# Crystals of space group I4/mmm that contain ruthenium: calculated densities of states near the Fermi level

We calculated the densities of states near the Fermi level of 8 crystals of space group I4/mmm that contain ruthenium using r2SCAN as implemented in GPAW 26.7.0, and the results are collected in the following table. The mean atomic mass given in the table follows from the composition alone and does not depend on the calculations.

| crystal | DOS within 0.2 eV of the Fermi level (states/eV per atom) | mean atomic mass (u) |
|---|---|---|
| Al3Ru2 | 0.241 | 56.62 |
| BaRu2P2 | 0.323 | 80.28 |
| Al6Cu2Ru | 0.408 | 43.34 |
| YRu2Si2 | 0.459 | 69.44 |
| LaRu2P2 | 0.517 | 80.60 |
| Cu8Ru | 0.637 | 67.72 |
| Ta3NbRu4 | 0.772 | 130.00 |
| GaRu3 | 1.113 | 93.23 |

Across the table, the density of states near the Fermi level generally follows the mean atomic mass: where the mean atomic mass is higher, the density of states near the Fermi level is usually higher too. Not all pairs follow the trend. For BaRu2P2, the mean atomic mass is higher than for Cu8Ru (80.28 u against 67.72 u), while the density of states near the Fermi level of BaRu2P2 (0.323 states/eV per atom) is lower than that of Cu8Ru (0.637 states/eV per atom).